Band gaps of crystals that contain indium

For this table I ran VASP 6.6.1 with HSE06+D3(BJ) on 15 crystals that contain indium and took their band gaps from the output. The atomic positions and cells were taken from a prior r2SCAN+D3(BJ) relaxation. Unlike the other columns, the mean atomic mass needs no calculation. The formula determines it.

```
crystal              band gap (eV)  mean atomic mass (u)
In2S3 (R-3m)                  1.47                    65
GaIn3S4 (Cm)                  1.75                    68
Mg2In2Te2S3 (P-3m1)           1.92                    70
In5BiS9 (Cm)                  1.98                    71
InS (R-3m)                    1.64                    73
InS (P-6m2)                   1.70                    73
InS (P6_3/mmc)                1.73                    73
In2Se3 (R-3m)                 0.62                    93
InBi3S6 (R3m)                 1.46                    93
InSe (P6_3mc)                 1.17                    97
In2TeSe (P-3m1)               0.92                   109
InTe (R-3m)                   0.92                   121
InBi3Se6 (R3m)                0.98                   122
In2Te3 (R-3m)                 0.00                   122
In5BiTe9 (Cm)                 0.55                   129
```

In5BiS9 comes out on top in band gap at 1.98 eV, while In2Te3 sits at the bottom with 0.00 eV. As far as I can see, band gap tends to drop as mean atomic mass rises in this set.

One case that goes against this is In5BiS9 and In2S3: In5BiS9 has the higher mean atomic mass of the two (71 u against 65 u), yet its band gap of 1.98 eV is larger than the 1.47 eV of In2S3. A further case is InBi3Se6 compared with In2Se3. With 122 u against 93 u, InBi3Se6 has a higher mean atomic mass, though its band gap is larger, at 0.98 eV for InBi3Se6 and 0.62 eV for In2Se3. Although InTe and In2Te3 are about level in mean atomic mass, at 121 u and 122 u, they are well apart in band gap, at 0.92 eV and 0.00 eV. The series In2S3 1.47 eV, In2Se3 0.62 eV, In2Te3 0.00 eV shows the band gap dropping steadily as the element moves down the group. If I take only the 8 crystals that contain sulfur, the band gap averages 1.71 eV. The others average 0.74 eV.